Crystals that contain silver: volume per atom and density

We ran PBE calculations in GPAW 26.7.0 for 11 crystals that contain silver. The table shows the resulting volume per atom and density. Mean atomic masses come from the formulas, not from the calculations. Volumes from PBE are usually slightly larger than measured ones. Densities are therefore slightly too low.

| crystal | structure | mean atomic mass (u) | volume per atom (Å³) | density (g/cm³) |
|---|---|---|---|---|
| Ag3Au3Sn2 | Pm | 144.0 | 19.6 | 12.2 |
| Ag3Pb | Fm-3m | 132.7 | 20.8 | 10.6 |
| InAg | P4/mmm | 111.3 | 21.1 | 8.8 |
| Zn2AgAu | Heusler | 108.9 | 16.1 | 11.2 |
| CoAg | WC type | 83.4 | 14.6 | 9.5 |
| Ga6AgPd | P4/mmm | 79.1 | 19.0 | 6.9 |
| CoAgAs4 | P2_1/c | 77.7 | 18.1 | 7.1 |
| Al2Cu3Ag3 | Pmm2 | 71.0 | 15.0 | 7.9 |
| AlAg | P4/mmm | 67.4 | 17.0 | 6.6 |
| AlCuAg | R3m | 66.1 | 15.2 | 7.2 |
| Hf2AlAgO6 | P4/mmm | 58.8 | 13.3 | 7.3 |

A larger volume per atom tends to go with a higher mean atomic mass. Compare AlAg and CoAg. AlAg has a larger volume per atom (17.0 Å³, against 14.6 Å³ for CoAg), but a lower mean atomic mass (67.4 u, against 83.4 u). The largest volume per atom is found for InAg (21.1 Å³), the smallest volume per atom for Hf2AlAgO6 (13.3 Å³).